## Calculated elastic constant C12 and volume per atom of crystals that contain germanium

Listed below are the elastic constant C12 and volume per atom of 16 crystals that contain germanium, as calculated using PET-OMAD-S and the UPET code.

| crystal | C12 (GPa) | volume per atom (Å³) |
|---|---|---|
| SiGe2Pb (R3m) | 40 | 26.08 |
| Si5Ge6Pb (P-4m2) | 32 | 22.69 |
| Ge2TeS (R-3m) | 36 | 22.30 |
| Si3Ge5 (P-43m) | 50 | 21.57 |
| Si5Ge3 (P-4m2) | 32 | 20.89 |
| Si5Ge (P3m1) | 52 | 20.41 |
| InCuGe (half-Heusler) | 73 | 19.52 |
| Ge6SeS5 (P-3m1) | 37 | 19.43 |
| Ge4SeS7 (R3m) | 31 | 19.14 |
| AlGePbH (P3m1) | 91 | 18.68 |
| TaWGe (P3m1) | 102 | 16.95 |
| LiBe2GeSn (P4/nmm) | 59 | 15.96 |
| LiBe2CdGe (P4/nmm) | 72 | 15.28 |
| Si5Ge2SnC4 (P3m1) | 78 | 14.25 |
| NiGe (CsCl type) | 138 | 12.64 |
| MoGeO4 (I-4m2) | 117 | 11.76 |

For most of the crystals, a higher elastic constant C12 goes together with a smaller volume per atom. One departure from the trend involves SiGe2Pb and Ge4SeS7: SiGe2Pb has the higher elastic constant C12 of the two (40 GPa versus 31 GPa) but the larger volume per atom (26.08 Å³ versus 19.14 Å³). Separating the 3 crystals that contain lead from the others gives mean values of the volume per atom of 22.48 Å³ and 17.70 Å³, respectively.